Calculated volume per atom and density for crystals of space group P2_1/c

Using VASP with PBE, volume per atom and density were calculated for 8 crystals of space group P2_1/c. The table gives the results.

```
crystal  volume per atom (Å³)  density (g/cm³)
Ag                       18.0             9.93
TiO2                      9.9             4.44
ZrO2                     12.0             5.68
P                        21.3             2.42
Ta2F                     17.1            12.30
HfO2                     11.7             9.98
B                         6.4             2.81
ZnS                      21.2             3.81
```

At 21.3 Å³, the volume per atom of P is the largest in the set, while B sits at the bottom with 6.4 Å³. Plotted against each other, volume per atom and density show no clear pattern for these crystals. To get density, divide the mean atomic mass (u) by the volume per atom (Å³) and multiply by 1.6605. The result is in g/cm³. The series TiO2 9.9 Å³, ZrO2 12.0 Å³, HfO2 11.7 Å³ follows one element down its group, and the volume per atom goes up and down. The 3 crystals that contain oxygen have a mean volume per atom of 11.2 Å³. The others average 16.8 Å³.